Using UPET with PET-MAD-S 1.6, the bulk modulus and longitudinal speed of sound were calculated for 11 crystals of space group Cm, and the results are collected in the table below.

```
crystal,bulk modulus (GPa),longitudinal speed of sound (km/s)
YSc2AlGaN5,185.0,7.93
Al2Ga3InP6,76.3,6.03
Hf2Ti2SeS7,47.2,4.24
Al2PN,134.9,9.14
Ga2InSb2As,49.8,3.98
Cd2Cu4Si2TeSe7,55.6,3.88
Si5Pb3,49.4,3.39
Mg10Al3Tl,45.9,5.17
Si2Ge2SnC,92.1,5.74
GaIn3Sb4,43.7,3.62
Sn4Se5S3,41.7,3.78
```

YSc2AlGaN5 has the highest bulk modulus in the table (185.0 GPa), while the lowest bulk modulus belongs to Sn4Se5S3 (41.7 GPa). When the crystals are compared, those with a higher bulk modulus usually also show a higher longitudinal speed of sound, though there may be exceptions. Cd2Cu4Si2TeSe7 and Mg10Al3Tl go against this tendency. Cd2Cu4Si2TeSe7 has the higher bulk modulus of the two (55.6 GPa against 45.9 GPa), but its longitudinal speed of sound (3.88 km/s) is lower than that of Mg10Al3Tl (5.17 km/s). A mean bulk modulus of 110.5 GPa is found for the 4 crystals that contain aluminium, while the other crystals have a mean of 54.2 GPa.